The values in this table were calculated, not taken from elsewhere: minimum direct gaps for 14 crystals of space group R3m, from r2SCAN runs in VASP 6.6.1. The geometries came from an earlier relaxation with PBEsol. Unlike the other columns, the mean atomic mass came from the formula alone.

\begin{tabular}{lrr}
\hline
crystal & mean atomic mass (u) & minimum direct gap (eV) \\
\hline
Mg3Hg2Se3S2 & 77.51 & 0.60 \\
ZnHgSeS & 94.25 & 0.65 \\
Al2GaIn2As5 & 72.79 & 0.69 \\
Cs3Rb5O4 & 74.17 & 0.86 \\
AlIn6As2P5 & 72.90 & 0.88 \\
Si5Ge2 & 40.81 & 1.46 \\
CdSnS2 & 73.81 & 1.51 \\
Si9Ge & 32.54 & 1.75 \\
Sc2AlGa2N5 & 32.64 & 1.80 \\
Zn4CdS5 & 53.42 & 2.17 \\
Al4InP5 & 37.76 & 2.49 \\
Al8As5P3 & 42.71 & 2.53 \\
Al7GaP8 & 31.65 & 2.63 \\
LiAgCl2 & 46.43 & 2.77 \\
\hline
\end{tabular}

Of all the crystals in the table, LiAgCl2 came out with the largest minimum direct gap, 2.77 eV, while Mg3Hg2Se3S2 came out with the smallest minimum direct gap, 0.60 eV. The mean atomic mass and the minimum direct gap tended to move in opposite directions: where the mean atomic mass was higher, the minimum direct gap was mostly smaller.

LiAgCl2 and Si9Ge did not fit this. The mean atomic mass of LiAgCl2 was higher (46.43 u against 32.54 u), but its minimum direct gap was larger, 2.77 eV against 1.75 eV. Averaged over the 4 crystals that contain phosphorus, the minimum direct gap was 2.13 eV. For the others the mean was 1.43 eV.